# Results for crystals that contain cobalt: degree of spin polarisation near the Fermi level, maximum atomic spin moment and density of states near the Fermi level

Using VASP with r2SCAN, we computed degree of spin polarisation near the Fermi level, maximum atomic spin moment and density of states near the Fermi level for 13 crystals that contain cobalt. The values follow.

```json
[
  {"crystal": "CoPtH6", "structure": "R-3", "degree of spin polarisation (%)": 100, "max. spin moment of an atom (μB)": 1.03, "DOS within 0.2 eV of the Fermi level (states/eV per atom)": 0.072},
  {"crystal": "Al2CoNi", "structure": "Heusler", "degree of spin polarisation (%)": 39, "max. spin moment of an atom (μB)": 1.09, "DOS within 0.2 eV of the Fermi level (states/eV per atom)": 0.217},
  {"crystal": "Al3CoNiPt", "structure": "Amm2", "degree of spin polarisation (%)": 9, "max. spin moment of an atom (μB)": 1.25, "DOS within 0.2 eV of the Fermi level (states/eV per atom)": 0.233},
  {"crystal": "Al4Co2NiIr", "structure": "Pmmm", "degree of spin polarisation (%)": 26, "max. spin moment of an atom (μB)": 0.83, "DOS within 0.2 eV of the Fermi level (states/eV per atom)": 0.276},
  {"crystal": "FeCo2NiB4", "structure": "Pm", "degree of spin polarisation (%)": 7, "max. spin moment of an atom (μB)": 1.59, "DOS within 0.2 eV of the Fermi level (states/eV per atom)": 0.328},
  {"crystal": "Co3SnC", "structure": "Pm-3m", "degree of spin polarisation (%)": 39, "max. spin moment of an atom (μB)": 1.01, "DOS within 0.2 eV of the Fermi level (states/eV per atom)": 0.382},
  {"crystal": "Co2SiGe", "structure": "Pmma", "degree of spin polarisation (%)": 71, "max. spin moment of an atom (μB)": 0.95, "DOS within 0.2 eV of the Fermi level (states/eV per atom)": 0.492},
  {"crystal": "CoRu", "structure": "CsCl type", "degree of spin polarisation (%)": 42, "max. spin moment of an atom (μB)": 2.28, "DOS within 0.2 eV of the Fermi level (states/eV per atom)": 0.758},
  {"crystal": "LaFeCo", "structure": "Imma", "degree of spin polarisation (%)": 48, "max. spin moment of an atom (μB)": 2.67, "DOS within 0.2 eV of the Fermi level (states/eV per atom)": 0.803},
  {"crystal": "Co7Ir3", "structure": "P3m1", "degree of spin polarisation (%)": 38, "max. spin moment of an atom (μB)": 2.03, "DOS within 0.2 eV of the Fermi level (states/eV per atom)": 0.864},
  {"crystal": "Co2Ir", "structure": "I4/mcm", "degree of spin polarisation (%)": 36, "max. spin moment of an atom (μB)": 2.07, "DOS within 0.2 eV of the Fermi level (states/eV per atom)": 0.928},
  {"crystal": "FeCo4Ni4", "structure": "I4/mmm", "degree of spin polarisation (%)": 72, "max. spin moment of an atom (μB)": 2.95, "DOS within 0.2 eV of the Fermi level (states/eV per atom)": 0.975},
  {"crystal": "Co2NiRu3", "structure": "P-3m1", "degree of spin polarisation (%)": 22, "max. spin moment of an atom (μB)": 2.04, "DOS within 0.2 eV of the Fermi level (states/eV per atom)": 1.002}
]
```

A higher density of states near the Fermi level mostly goes with a larger maximum atomic spin moment. One case against the tendency is Co2SiGe versus Al3CoNiPt: density of states near the Fermi level 0.492 states/eV per atom against 0.233 states/eV per atom, but maximum atomic spin moment 0.95 μB against 1.25 μB, so the maximum atomic spin moment of Co2SiGe is smaller. Crystals that contain iron (3 in all) average 2.40 μB in maximum atomic spin moment, against 1.46 μB for the remaining ones.